## Crystals of three elements compared by density of states near the Fermi level and degree of spin polarisation near the Fermi level

For 9 crystals of three elements, the density of states near the Fermi level and degree of spin polarisation near the Fermi level were calculated with PW91, using GPAW 26.7.0, and the results are collected in the following table. The geometries were not optimised in this step, having previously been relaxed with PBE. The column of mean atomic mass is obtained from the formula of each crystal rather than from the calculations.

| crystal | structure | DOS within 0.2 eV of the Fermi level (states/eV per atom) | degree of spin polarisation (%) | mean atomic mass (u) |
|---|---|---|---|---|
| Ni2AuIr | Pmmm | 1.5 | 1 | 126.6 |
| TiCo4W | F-43m | 1.6 | 16 | 77.9 |
| InCoNi | P6_3/mmc | 1.3 | 48 | 77.5 |
| Fe4Co3Pt | Cmmm | 1.0 | 69 | 74.4 |
| Mn2TeS | R3m | 0.5 | 48 | 67.4 |
| CsCuCl3 | P6_3/mmc | 0.8 | 98 | 60.6 |
| CsTiCl3 | P6_3/mmc | 0.5 | 87 | 57.4 |
| KMnP | P4/nmm | 0.7 | 45 | 41.7 |
| TiGa3O6 | R3 | 0.4 | 93 | 35.3 |

Within this set, the highest degree of spin polarisation near the Fermi level belongs to CsCuCl3 (98 %), while the lowest degree of spin polarisation near the Fermi level is found for Ni2AuIr (1 %). The table shows a broad inverse tendency: where the degree of spin polarisation near the Fermi level is higher, the mean atomic mass is usually lower. Fe4Co3Pt departs from this tendency. Its degree of spin polarisation near the Fermi level is higher than that of KMnP (69 % against 45 %), yet its mean atomic mass is higher (74.4 u against 41.7 u).